Calculated elastic constant C13, minimum direct gap and bulk modulus of crystals that contain arsenic

In this example, 9 crystals that contain arsenic are compared. Their elastic constant C13, minimum direct gap and bulk modulus were calculated with HSE06, using VASP.

```
crystal,structure,C13 (GPa),minimum direct gap (eV),bulk modulus (GPa)
CsZnAs,P-6m2,10.0,1.13,35
SrMg2AsP,P3m1,27.1,2.64,55
CaMg2AsP,P3m1,27.9,2.81,58
Al4GaSb2As3,I-4m2,47.7,1.41,66
MgSiAs2,I-42d,54.9,1.84,67
Ga2CdSiAs4,I-42m,52.0,1.18,71
Al4GaAs3P2,I-4m2,57.8,2.30,79
Al4GaAs3N2,I-4m2,79.7,1.88,108
B2SbAs,P-4m2,66.6,1.17,126
```

For B2SbAs, the bulk modulus is highest in the table, at 126 GPa. For CsZnAs, it is lowest, at 35 GPa. In general, the bulk modulus tends to be higher where the elastic constant C13 is higher. This is a tendency, not a strict rule. Not all crystals follow the trend, as MgSiAs2 and Ga2CdSiAs4 show. The elastic constant C13 is higher for MgSiAs2 (54.9 GPa versus 52.0 GPa), but the bulk modulus of MgSiAs2, 67 GPa, is lower than that of Ga2CdSiAs4, 71 GPa.